The table below lists the shear modulus, Debye temperature and lattice parameter a of 6 crystals of the WC type, which I calculated with r2SCAN in GPAW.

| crystal | shear modulus (GPa) | elastic Debye temperature (K) | a (Å) |
|---|---|---|---|
| WC | 297 | 656.9 | 2.9116 |
| FeCo | 154 | 620.1 | 2.4376 |
| WGe | 112 | 381.1 | 3.2117 |
| NbC | 91 | 515.0 | 3.0554 |
| AlAg | 38 | 312.4 | 2.9264 |
| TaP | 131 | 451.4 | 3.3215 |

In this set, the Debye temperature is highest for WC and lowest for AlAg. As a rule, though with some exceptions, I find a higher Debye temperature for crystals whose shear modulus is higher. This does not hold for WGe and NbC. Although the shear modulus of WGe is higher (112 GPa compared with 91 GPa), its Debye temperature of 381.1 K is lower than the 515.0 K of NbC.